Band gap and electron affinity of films with (010) faces that contain selenium

Calculations with HSE06@PBE in GPAW yielded the band gap and electron affinity of 6 films with (010) faces that contain selenium, which are listed below. These calculations were performed on structures relaxed earlier with LDA.

| crystal | crystal structure | film | band gap (eV) | electron affinity (eV) |
|---|---|---|---|---|
| LiSbSe2(010) | Cm | 5.6 Å | 0.5 | 4.22 |
| PdPtSe2S2(010) | P2_1/c | 5.6 Å | 0.6 | 5.01 |
| ZnHg2Te2Se(010) | – | 13 Å, Se at the surface | 1.1 | 4.23 |
| Pb2SeS(010) | C2/m | 8.4 Å | 1.7 | 3.30 |
| ZnCd2SeS2(010) | Cm | 8.0 Å | 2.8 | 3.70 |
| Zn3SeS2(010) | Cc | 17.2 Å | 3.4 | 3.23 |

Among the crystals considered, Zn3SeS2(010) has the largest band gap (3.4 eV) and LiSbSe2(010) the smallest (0.5 eV). The band gap tends to be smaller where the electron affinity is larger, although the trend is not strict. Not all crystals follow this pattern. The electron affinity is larger for PdPtSe2S2(010) (5.01 eV) than for LiSbSe2(010) (4.22 eV), whereas the band gap of PdPtSe2S2(010) (0.6 eV) is larger than that of LiSbSe2(010) (0.5 eV). The 3 crystals that contain zinc have a mean band gap of 2.4 eV, compared with 0.9 eV for the remainder.